## Results for crystals that contain copper: density, formation energy and volume per atom

The following 14 crystals that contain copper were calculated with PBE in the unnamed code, and the table gives their density, formation energy and volume per atom. The column of mean atomic mass is included for reference and is determined by composition alone.

\begin{tabular}{lrrrrr}
\hline
crystal & structure & density (g/cm³) & formation energy (eV/atom) & mean atomic mass (u) & volume per atom (Å³) \\
\hline
Ca2CuI2Cl4 & I4/mmm & 3.038 & -1.484 & 60 & 32.8 \\
LiZr4CuS8 & F-43m & 3.955 & -1.466 & 49 & 20.7 \\
LiHf4CuS8 & F-43m & 6.070 & -1.436 & 74 & 20.3 \\
La2TiCuS6 & Fm-3m & 4.684 & -1.278 & 58 & 20.6 \\
FeCuSO & P3m1 & 4.731 & -0.485 & 42 & 14.7 \\
InCuO & Cmme & 5.735 & -0.466 & 65 & 18.8 \\
AlCu3 & Fm-3m & 7.205 & -0.171 & 54 & 12.5 \\
TaAlCu2 & P4mm & 9.770 & -0.127 & 84 & 14.2 \\
CuAuSn2 & P-6m2 & 9.609 & -0.117 & 124 & 21.5 \\
Zn4Cu4AsP3 & P-43m & 5.993 & -0.061 & 57 & 15.8 \\
Be4CdCu & F-43m & 5.574 & 0.065 & 35 & 10.5 \\
CuAg2AuSn2 & P-3m1 & 10.039 & 0.090 & 119 & 19.7 \\
CoCu & R-3m & 8.867 & 0.136 & 61 & 11.5 \\
NiCu2Ag & F-43m & 9.252 & 0.172 & 73 & 13.2 \\
\hline
\end{tabular}

There is a tendency for the density to be higher in crystals whose formation energy is higher, with some exceptions. Be4CdCu and AlCu3 do not follow this tendency. Be4CdCu has the higher formation energy (0.065 eV/atom against -0.171 eV/atom), but its density (5.574 g/cm³) is lower than that of AlCu3 (7.205 g/cm³). Another case: with formation energy values of 0.136 eV/atom for CoCu and -0.127 eV/atom for TaAlCu2, CoCu has the higher formation energy, while its density of 8.867 g/cm³ is lower than the value of 9.770 g/cm³ found for TaAlCu2. For the 4 crystals in the table that contain sulfur, the formation energy averages -1.166 eV/atom. The remaining crystals average -0.196 eV/atom.

The results say nothing about whether every crystal listed can be produced. Some of them exist only on paper.